Calculations with RPBE in SIESTA give the density and volume per atom of the 14 crystals of two elements listed here. The column for mean atomic mass is derived from the formula rather than from the calculations.

| crystal | structure | mean atomic mass (u) | density (g/cm³) | volume per atom (Å³) |
|---|---|---|---|---|
| Pt2Si | I4/mmm | 139.4 | 14.351 | 16.13 |
| HfN | WC type | 96.2 | 12.950 | 12.34 |
| ReB2 | Pmmn | 69.3 | 12.357 | 9.31 |
| LuN | rock salt | 94.5 | 11.280 | 13.91 |
| Hg2O | Pn-3m | 139.1 | 9.913 | 23.29 |
| CoSi | P2_13 | 43.5 | 6.529 | 11.07 |
| Al5Ir | R-3c | 54.5 | 5.904 | 15.34 |
| MnO | R-3m | 35.5 | 5.182 | 11.36 |
| Si2Sn | P3m1 | 58.3 | 3.705 | 26.13 |
| BaC8 | Fddd | 25.9 | 3.337 | 12.90 |
| Si4Sn | R-3m | 46.2 | 3.204 | 23.95 |
| Si3N4 | P6_3/m | 20.0 | 3.084 | 10.79 |
| MgO | P6_3/mmc | 20.2 | 2.799 | 11.95 |
| MgO | wurtzite | 20.2 | 2.612 | 12.81 |

The highest density in the table belongs to Pt2Si (14.351 g/cm³), the lowest to MgO (wurtzite) (2.612 g/cm³). Crystals with a higher mean atomic mass tend to have a higher density as well. One counterexample is Si2Sn, whose mean atomic mass of 58.3 u is higher than that of CoSi (43.5 u), although its density, 3.705 g/cm³, is lower than the 6.529 g/cm³ of CoSi. Each atom of Si2Sn occupies 26.13 Å³ on average, while in CoSi the figure is 11.07 Å³. Because density is the mean atomic mass divided by the volume per atom, this makes Si2Sn the less dense of the two, even though its atoms are heavier.